# Crystals that contain gallium: band gap and formation energy

In the following table I have gathered the band gap and formation energy of 10 crystals that contain gallium, which were obtained from WC calculations carried out in GPAW.

\begin{tabular}{lrr}
\hline
crystal & band gap (eV) & formation energy (eV/atom) \\
\hline
GaPt2W (Heusler) & 0.00 & 0.00 \\
Ga4Sb2AsP (I-4) & 0.41 & -0.22 \\
Ga4As3P (P-43m) & 0.63 & -0.32 \\
NaGa2TlTe4 (I422) & 0.77 & -0.46 \\
Ga2CdSe4 (P-42m) & 0.97 & -0.57 \\
YAlGa2N4 (P-42m) & 1.40 & -0.86 \\
ScGa2InO6 (P-6m2) & 1.61 & -2.26 \\
ZnGa4CdO8 (F-43m) & 1.87 & -1.77 \\
YGa2InO6 (R3) & 2.34 & -2.21 \\
LaYGa2O6 (R32) & 3.61 & -2.74 \\
\hline
\end{tabular}

The two ends of the range of band gap are LaYGa2O6, with the largest band gap of 3.61 eV, and GaPt2W, with the smallest band gap of 0.00 eV. There is a tendency in the table for a higher formation energy to go together with a smaller band gap, even if not every crystal fits it. ZnGa4CdO8 does not follow this trend, however: its formation energy is higher than that of ScGa2InO6 (−1.77 eV/atom against −2.26 eV/atom), yet its band gap, 1.87 eV, is larger than the 1.61 eV of ScGa2InO6. Taking only the 4 crystals that contain oxygen, the mean band gap is 2.36 eV, while for the remaining crystals it is 0.70 eV.

Compared with measurements, band gaps obtained with WC are generally too small.